# Calculated density and mean nearest-neighbour distance for crystals of space group R3m

This record gives calculated density and mean nearest-neighbour distance for 6 crystals of space group R3m. The calculations were run in MACE with MACE-MPA-0. The mean atomic mass column was taken from the formula, not from the calculations.

| crystal | mean atomic mass (u) | density (g/cm³) | mean nearest-neighbour distance (Å) |
|---|---|---|---|
| SbAs | 98 | 5.99 | 2.73 |
| HfTi2Ta2N5 | 71 | 11.17 | 2.17 |
| Co2Ni3Cu2 | 60 | 8.93 | 2.49 |
| AlBiO3 | 57 | 8.03 | 1.96 |
| CrInFeO4 | 41 | 5.41 | 2.02 |
| TiCrSiC | 35 | 4.91 | 2.16 |

- The mean nearest-neighbour distance ranged from 1.96 Å for AlBiO3 to 2.73 Å for SbAs.
- Crystals with a higher mean atomic mass generally had a larger mean nearest-neighbour distance as well.
- AlBiO3 and TiCrSiC went against this trend. AlBiO3 had the higher mean atomic mass of the two (57 u against 35 u), yet its mean nearest-neighbour distance was smaller: 1.96 Å against 2.16 Å.